Table of maximum atomic spin moment and distance to the site's neighbours for point defects in crystals that contain oxygen

This table covers 10 point defects in crystals that contain oxygen. Listed are maximum atomic spin moment and distance to the site's neighbours, calculated at the r2SCAN level with the unnamed plane-wave code.

```
crystal,crystal structure,defect,max. spin moment of an atom (μB),mean distance to neighbours (Å)
Sr4SnO6,R-3c,"Bi-doped, cell of 44 atoms",0.15,2.2484
ZrO2,I4_1/amd,"La-doped, cell of 54 atoms",0.12,2.3237
NiMoO4,P2/c,"N-doped, cell of 24 atoms",1.60,1.8904
TiO2,I4_1/amd,"La-doped, cell of 30 atoms",0.20,2.3163
ZnSiO3,Imm2,5.56% N,0.53,1.8072
MgZnO2,P-4m2,"Cu-doped, cell of 32 atoms",0.63,1.9857
Ni2SiO4,spinel,"F-doped, cell of 28 atoms",1.70,1.5953
In2CdO4,spinel,"Zn-doped, cell of 56 atoms",0.12,2.1040
SiO2,I-42d,12.5% Li,0.55,1.8663
BeO,P4_2/mnm,"Au-doped, cell of 64 atoms",0.45,2.0889
```

Distance to the site's neighbours generally runs against maximum atomic spin moment: crystals whose maximum atomic spin moment is larger mostly have a smaller distance to the site's neighbours. The tendency does not hold for N-doped NiMoO4 and ZnSiO3 with 5.56% N. With maximum atomic spin moment values of 1.60 μB and 0.53 μB, the distance to the site's neighbours of N-doped NiMoO4 is larger: 1.8904 Å against 1.8072 Å. Averaged over the 3 crystals that contain silicon, distance to the site's neighbours is 1.7563 Å. Over the other crystals it is 2.1368 Å.